**Change in volume per atom and distance to the site's neighbours computed for point defects in crystals that contain molybdenum**

Below are calculated values of the change in volume per atom and distance to the site's neighbours for 11 point defects in crystals that contain molybdenum, obtained with r2SCAN+D3(BJ) in VASP.

| crystal | crystal structure | defect | change in volume (%) | mean distance to neighbours (Å) |
|---|---|---|---|---|
| WMoSe4 | Pmmn | 12.5% Bi | 4.09 | 2.88 |
| MoSeS | P-3m1 | 25% Sb | 1.79 | 2.86 |
| MoSe2 | P6_3/mmc | Bi-doped, cell of 24 atoms | 5.15 | 2.74 |
| ZrMoS4 | P-6m2 | Br-doped, cell of 24 atoms | 1.38 | 2.64 |
| VWMo2S8 | Pmm2 | 12.5% As | 0.55 | 2.58 |
| NbWMo2Se8 | Pmm2 | As-doped, cell of 24 atoms | -0.16 | 2.55 |
| TaMoSeS3 | P3m1 | 16.7% As | 0.89 | 2.52 |
| Mo2TeSe2S | P3m1 | P-doped, cell of 36 atoms | -1.36 | 2.43 |
| Mo2SeS3 | Imm2 | Fe-doped, cell of 24 atoms | -0.45 | 2.41 |
| WMo3S8 | Imm2 | Cr-doped, cell of 24 atoms | -1.11 | 2.33 |
| TaMo3S8 | P-6m2 | 12.5% N | -4.54 | 2.04 |

Across the table, the change in volume per atom ranges from -4.54 % for TaMo3S8 with 12.5% N to 5.15 % for Bi-doped MoSe2. As a rule, though not in every case, the crystals with a larger distance to the site's neighbours are also those with a larger change in volume per atom. WMoSe4 with 12.5% Bi and Bi-doped MoSe2 go against this tendency: with a distance to the site's neighbours of 2.88 Å, WMoSe4 with 12.5% Bi exceeds Bi-doped MoSe2 (2.74 Å) in this respect, yet its change in volume per atom, 4.09 %, is smaller than that of Bi-doped MoSe2, 5.15 %. Averaged over the 8 crystals that contain sulfur, the change in volume per atom is -0.36 %, whereas the remaining crystals average 3.03 %.